Here we look at 9 sheets that contain iodine. For each one, the table gives the mean nearest-neighbour distance and layer spacing, calculated with MACE-MPA-0+D3(BJ) using MACE.

```json
[
  {"crystal": "SI2O6", "form": "2 layers", "mean nearest-neighbour distance (Å)": 1.719, "layer spacing (Å)": 4.31},
  {"crystal": "LiAuI4", "form": "2 layers", "mean nearest-neighbour distance (Å)": 2.709, "layer spacing (Å)": 6.28},
  {"crystal": "NiI2", "form": "2 layers", "mean nearest-neighbour distance (Å)": 2.706, "layer spacing (Å)": 6.54},
  {"crystal": "InAgI4", "form": "2 layers", "mean nearest-neighbour distance (Å)": 2.930, "layer spacing (Å)": 6.62},
  {"crystal": "Bi2I3Br3", "form": "2 layers", "mean nearest-neighbour distance (Å)": 2.964, "layer spacing (Å)": 6.83},
  {"crystal": "MgI2", "form": "4 layers", "mean nearest-neighbour distance (Å)": 2.920, "layer spacing (Å)": 6.86},
  {"crystal": "CdI2", "form": "parallel, I over Cd", "mean nearest-neighbour distance (Å)": 3.008, "layer spacing (Å)": 6.86},
  {"crystal": "PbI2", "form": "turned 180°, I over a deeper I", "mean nearest-neighbour distance (Å)": 3.252, "layer spacing (Å)": 7.01},
  {"crystal": "Y2GeI2", "form": "3 layers", "mean nearest-neighbour distance (Å)": 2.982, "layer spacing (Å)": 10.24}
]
```

Among these crystals, the layer spacing is largest for Y2GeI2, where it reaches 10.24 Å. It is smallest for SI2O6, at 4.31 Å. Comparing any two crystals in the table, the one with the larger mean nearest-neighbour distance will usually have the larger layer spacing too. This is a general pattern rather than a rule without exceptions. We can see an exception when we compare Bi2I3Br3 with MgI2. Bi2I3Br3 has the larger mean nearest-neighbour distance (2.964 Å against 2.920 Å), and yet its layer spacing of 6.83 Å is smaller than the 6.86 Å of MgI2. Looking only at the mean nearest-neighbour distance, we could hardly tell Bi2I3Br3 (2.964 Å) from Y2GeI2 (2.982 Å). Their layer spacing, however, is clearly different, with 6.83 Å for Bi2I3Br3 and 10.24 Å for Y2GeI2.